Defect formation energy and maximum shift of a host atom of point defects in crystals that contain titanium

The table lists the defect formation energy and maximum shift of a host atom of 11 point defects in crystals that contain titanium, calculated with MACE-MPA-0 in MACE.

```
crystal     crystal structure                                                                         defect  defect formation energy (eV)  max. shift of a host atom (Å)
TiWN2                    Pmm2                                             Ti-on-W antisite, cell of 32 atoms                        -2.278                          0.014
SrTi2PbO6                Pmm2                                               O interstitial, cell of 31 atoms                         0.893                          0.755
TiRuTe           half-Heusler                                            Ru-on-Te antisite, cell of 24 atoms                         2.832                          0.061
TiTaSi4                  F222                                            Ti-on-Ta antisite, cell of 36 atoms                        -0.291                          0.040
TiSiC2                     Cm                                     C vacancy (site 6 of 10), cell of 39 atoms                         0.848                          0.119
TiP                  P6_3/mmc                                               H interstitial, cell of 33 atoms                         0.674                          0.211
SrTiNi2Sb2                R3m                              Ni-on-Sb antisite (4-fold site), cell of 24 atoms                         2.507                          0.125
TiMoN2                  P-3m1  Ti-on-Mo antisite, +0.5% biaxial strain in the (0001) plane, cell of 36 atoms                        -2.364                          0.059
ZrTiNbN3                 Imm2                                            Zr-on-Nb antisite, cell of 30 atoms                        -1.425                          0.096
ZrTiO4                   P2/c                                                   Zr vacancy, cell of 35 atoms                        12.753                          1.312
TiO2                     Pbcn                                                    O vacancy, cell of 23 atoms                         4.933                          0.284
```

As a tendency, a larger maximum shift of a host atom goes with a higher defect formation energy. Compare the H interstitial in TiP with the Ru-on-Te antisite in TiRuTe: the maximum shift of a host atom is 0.211 Å against 0.061 Å, so larger for the H interstitial in TiP, while the defect formation energy of the H interstitial in TiP is lower, 0.674 eV against 2.832 eV. The mean maximum shift of a host atom is 0.784 Å over the 3 crystals that contain oxygen and 0.091 Å over the remainder.

Energies are given for neutral defects, taking the pure elements as the source and sink of atoms.